**Crystals that contain phosphorus: volume per atom and net spin moment per atom**

For 6 crystals that contain phosphorus, the volume per atom and net spin moment per atom were computed at the PBE level with the unnamed code. The table gives the results.

| crystal | structure | volume per atom (Å³) | net moment per atom (μB) |
|---|---|---|---|
| Fe3P | I-4 | 11.2 | 1.41 |
| Mn3Co3SbAsP | P-6 | 13.2 | 1.06 |
| Mn3Ni3AsP2 | P-6 | 11.9 | 0.81 |
| Mn3FeP4 | Pm | 11.8 | 0.57 |
| KCrP2S7 | C2 | 25.2 | 0.27 |
| CaCoPdP2 | I-4m2 | 15.6 | 0.00 |

At the top of the net spin moment per atom range stands Fe3P with 1.41 μB. At the bottom stands CaCoPdP2 with 0.00 μB. The net spin moment per atom and the volume per atom tend to move in opposite directions. Where the net spin moment per atom is larger, the volume per atom is mostly smaller. An exception appears between Mn3Co3SbAsP (net spin moment per atom 1.06 μB, volume per atom 13.2 Å³) and Mn3FeP4 (net spin moment per atom 0.57 μB, volume per atom 11.8 Å³). The net spin moment per atom is larger for Mn3Co3SbAsP, but its volume per atom is larger.